# Calculated degree of spin polarisation near the Fermi level, maximum atomic spin moment and density of states near the Fermi level for crystals that contain iron

Below are degree of spin polarisation near the Fermi level, maximum atomic spin moment and density of states near the Fermi level for 14 crystals that contain iron. They come from calculations with r2SCAN, carried out in VASP. These calculations start from structures relaxed earlier with PBEsol. The mean atomic mass is fixed by the formula and is not an output of the calculations.

```
crystal     structure  degree of spin polarisation (%)  max. spin moment of an atom (μB)  DOS within 0.2 eV of the Fermi level (states/eV per atom)  mean atomic mass (u)
LaFeRu2O6          R3                                2                               3.9                                                       0.98                 49.29
Fe2Ni3Pt3       P-4m2                               53                               3.4                                                       0.57                109.13
Fe3Ni      Cu3Au type                               74                               2.7                                                       0.96                 56.56
Mn2Fe3Pt3        Pmm2                               49                               3.6                                                       0.69                107.83
FeCoB2         P2_1/m                               58                               1.5                                                       0.46                 34.10
CrFeSb2         P-3m1                               46                               3.1                                                       0.89                 87.84
Fe5Co4Ni       P4/mmm                               60                               3.0                                                       0.64                 57.36
FeNiPt2         P-6m2                               54                               3.1                                                       0.71                126.17
FePb2          rutile                               31                               2.3                                                       0.74                156.75
MnFe2Co          C2/m                               43                               3.1                                                       0.91                 56.39
ZrFe2Sn2       I4/mmm                               26                               2.8                                                       0.43                 88.07
YZnFeO4           R3m                               30                               4.1                                                       0.19                 39.16
FeSnPb           Ima2                               18                               2.5                                                       0.53                127.25
Fe3Ni2Pd         C2/m                               62                               3.0                                                       0.69                 65.22
```

Knowing the degree of spin polarisation near the Fermi level of a crystal here says little about its maximum atomic spin moment. Taking the 3 crystals that contain cobalt separately, their mean maximum atomic spin moment comes to 2.5 μB, while the others average 3.1 μB. The maximum atomic spin moment is largest for YZnFeO4, with 4.1 μB, and smallest for FeCoB2, with 1.5 μB.